# Computed band gap, electron affinity and ionisation energy of single layers

The values in the table were obtained from r2SCAN calculations in GPAW and cover the band gap, electron affinity and ionisation energy of 10 single layers. The geometries came from an earlier relaxation with rev-vdW-DF2.

\begin{tabular}{lrrr}
\hline
crystal & band gap (eV) & electron affinity (eV) & ionisation energy (eV) \\
\hline
BN & 5.3 & 0.8 & 6.059 \\
WMoTe4 & 1.2 & 3.7 & 4.905 \\
Ge2TeSe & 0.6 & 3.7 & 4.354 \\
SnTe & 0.8 & 3.8 & 4.599 \\
WS2 & 2.0 & 3.9 & 5.910 \\
BAs & 1.0 & 4.1 & 5.123 \\
BP & 1.1 & 4.2 & 5.282 \\
Ge2PBr & 1.4 & 4.3 & 5.690 \\
LiAgReI6 & 1.0 & 4.9 & 5.953 \\
CoCl2 & 1.4 & 5.3 & 6.723 \\
\hline
\end{tabular}

Of the crystals in the table, BN had the largest band gap, at 5.3 eV, and Ge2TeSe the smallest band gap, at 0.6 eV. Across the table, the ionisation energy was generally higher for crystals whose band gap was larger. The tendency did not hold for WMoTe4 and LiAgReI6. Although the band gap of WMoTe4 was larger (1.2 eV, compared with 1.0 eV), its ionisation energy came out lower (4.905 eV, compared with 5.953 eV). We compared the 3 crystals that contain boron with the rest: their mean band gap was 2.5 eV, compared with 1.2 eV for the others.